Data: formation energy, density and mean nearest-neighbour distance of 10 crystals that contain niobium, each value calculated in Quantum ESPRESSO with PBE.

| crystal | structure | formation energy (eV/atom) | density (g/cm³) | mean nearest-neighbour distance (Å) |
|---|---|---|---|---|
| TiNbRuMo | F-43m | -0.35 | 8.912 | 2.7342 |
| Ti7Nb2 | P-6m2 | 0.04 | 5.504 | 2.7182 |
| Ta3Nb4Ru7 | P4mm | -0.26 | 11.987 | 2.7175 |
| Nb8AsP7 | C2 | -0.99 | 6.620 | 2.5395 |
| Zr2Nb2MoC5 | R-3m | -0.59 | 7.422 | 2.2583 |
| TaNb3C4 | P-6m2 | -0.47 | 7.987 | 2.1398 |
| K2NbVO6 | Fm-3m | -2.30 | 4.369 | 2.0944 |
| Na2TaNbO6 | R-3 | -2.57 | 5.662 | 2.0848 |
| KNb2CuO6 | R32 | -2.13 | 5.254 | 2.0743 |
| Li2NbVO6 | R-3 | -2.36 | 4.180 | 1.9217 |

Highest value of mean nearest-neighbour distance: TiNbRuMo, 2.7342 Å. Lowest value: Li2NbVO6, 1.9217 Å. A higher formation energy generally goes with a larger mean nearest-neighbour distance. An exception: TaNb3C4, with a higher formation energy than Nb8AsP7 (-0.47 eV/atom against -0.99 eV/atom), has a mean nearest-neighbour distance of 2.1398 Å, which is smaller than the 2.5395 Å of Nb8AsP7.